Using UPET with PET-MAD-S 1.6+D3(BJ), the Young's modulus and formation energy were calculated for 11 crystals that contain mercury. The table below shows what came out. The mean atomic mass in the table comes from the formula of each crystal, not from the calculations.

| crystal | mean atomic mass (u) | Young's modulus (GPa) | formation energy (eV/atom) |
|---|---|---|---|
| Zn5Hg2Te6Se (Imm2) | 112.33 | 54 | -0.48 |
| KHgSb (P6_3/mmc) | 120.48 | 44 | -0.46 |
| Hg4Se3S (Cc) | 133.92 | 27 | -0.25 |
| Hg4Se3S (Pm) | 133.92 | 35 | -0.25 |
| Zn2Hg2SeS3 (R3m) | 88.39 | 53 | -0.59 |
| Zn3HgS4 (P3m1) | 65.62 | 69 | -0.83 |
| Hg7Se3S4 (R3m) | 126.38 | 34 | -0.25 |
| Cs2HgTe2 (Pbam) | 144.32 | 13 | -0.94 |
| Zn2BeHg2Te5 (R3m) | 117.90 | 52 | -0.34 |
| ZnHgBiI (P3m1) | 150.46 | 31 | -0.16 |
| Cd3HgSe2S2 (Pm) | 94.99 | 40 | -0.66 |

Comparing any two crystals in the table, the one with the higher mean atomic mass will usually have the lower Young's modulus. This is a general pattern rather than a rule without exceptions. We can see an exception when we compare Zn2BeHg2Te5 with Cd3HgSe2S2. Zn2BeHg2Te5 has the higher mean atomic mass (117.90 u against 94.99 u), and yet its Young's modulus of 52 GPa is higher than the 40 GPa of Cd3HgSe2S2. The 5 crystals that contain zinc have a mean Young's modulus of 52 GPa, while the rest have a mean of 32 GPa.